For 11 films with (100) faces, the minimum direct gap, electron affinity and ionisation energy given below were calculated with HSE06@PBE using GPAW. All structures had been relaxed with PBE prior to the calculations reported here.

| crystal | crystal structure | film | minimum direct gap (eV) | electron affinity (eV) | ionisation energy (eV) |
|---|---|---|---|---|---|
| SiO2(100) | rutile | 14.8 Å | 6.5 | 3.4 | 9.9 |
| YTaO4(100) | I-4m2 | 4.0 Å | 6.4 | 2.2 | 8.2 |
| SiGeO4(100) | P2_1 | 4.4 Å | 6.2 | 3.6 | 9.7 |
| HfO2(100) | Pca2_1 | 13.2 Å | 5.9 | 2.3 | 8.3 |
| SrI2(100) | Pnma | 6.3 Å | 4.9 | 2.1 | 7.0 |
| CdSO4(100) | Pmn2_1 | 9.9 Å | 4.9 | 4.4 | 9.0 |
| TaNbO5(100) | Pmn2_1 | 9.6 Å | 4.2 | 3.4 | 7.4 |
| AlGa2As2P(100) | Imm2 | 4.0 Å | 2.6 | 3.3 | 5.9 |
| GaInN2(100) | Pmn2_1 | 8.5 Å | 1.7 | 4.6 | 6.2 |
| SiGe(100) | Pmma | 15.8 Å, H-capped | 1.5 | 3.4 | 4.8 |
| AlIn2N3(100) | Cmc2_1 | 5.1 Å | 1.3 | 4.3 | 5.6 |

SiO2(100) shows the highest ionisation energy in the table (9.9 eV), while SiGe(100) shows the lowest ionisation energy (4.8 eV). In most pairs of crystals, the one whose minimum direct gap is larger also has the higher ionisation energy. YTaO4(100) has a larger minimum direct gap than CdSO4(100) (6.4 eV against 4.9 eV), yet its ionisation energy is lower, at 8.2 eV against 9.0 eV. The 6 crystals that contain oxygen have a mean ionisation energy of 8.8 eV. For the others, the mean is 5.9 eV.